# Table of distance to the site's neighbours and change in volume per atom for point defects in crystals that contain germanium

Calculated distance to the site's neighbours and change in volume per atom are given below for 17 point defects in crystals that contain germanium. All values were obtained with GFN1-xTB using tblite 0.8.0.

| crystal | crystal structure | defect | mean distance to neighbours (Å) | change in volume (%) |
|---|---|---|---|---|
| SiGe3Sn4 | P3m1 | Ag-doped, cell of 32 atoms | 2.49 | -1.403 |
| SiGe11 | P3m1 | Ga-doped, cell of 48 atoms | 2.54 | 0.468 |
| SiGe5Sn2 | P3m1 | In-doped, cell of 32 atoms | 2.65 | -1.240 |
| Si3Ge2C | P3m1 | P-doped, +2.25% biaxial strain in the (0001) plane, cell of 24 atoms | 2.27 | 0.867 |
| Si7Ge | P-42m | P-doped, +2.4% biaxial strain in the (001) plane, cell of 32 atoms | 2.42 | -0.510 |
| Si3Ge5 | Cm | Al-doped, cell of 32 atoms | 2.49 | 0.544 |
| Si3Ge | R3m | 4.17% Ga, +1% biaxial strain in the (0001) plane | 2.49 | 0.876 |
| Si2Ge3 | R3m | 5.56% P | 2.47 | -0.993 |
| GeSn | Imm2 | 20% As | 2.64 | -0.446 |
| Si5Ge2Sn3 | R3m | 20% P | 2.41 | -1.800 |
| SiGe | R3m | Ga-doped, +0.5% biaxial strain in the (0001) plane, cell of 32 atoms | 2.49 | 0.549 |
| Si4GeSn | P3m1 | P-doped, cell of 24 atoms | 2.41 | -1.258 |
| Ge3C | P-3m1 | Sb-doped, cell of 32 atoms | 2.69 | 1.737 |
| SiGe2Sn | P3m1 | 25% Sb | 2.64 | -0.805 |
| Ge | P6_3/mmc | 2.08% Al, +2.4% biaxial strain in the (0001) plane | 2.52 | 0.374 |
| Si3Ge11 | R3m | Al-doped, cell of 42 atoms | 2.51 | 0.523 |
| Ge3Sn | P-6m2 | 12.5% In | 2.68 | -1.040 |

The distance to the site's neighbours shows no obvious dependence on the change in volume per atom across the table. Crystals that contain silicon, of which there are 13, have a mean distance to the site's neighbours of 2.48 Å. The rest average 2.63 Å.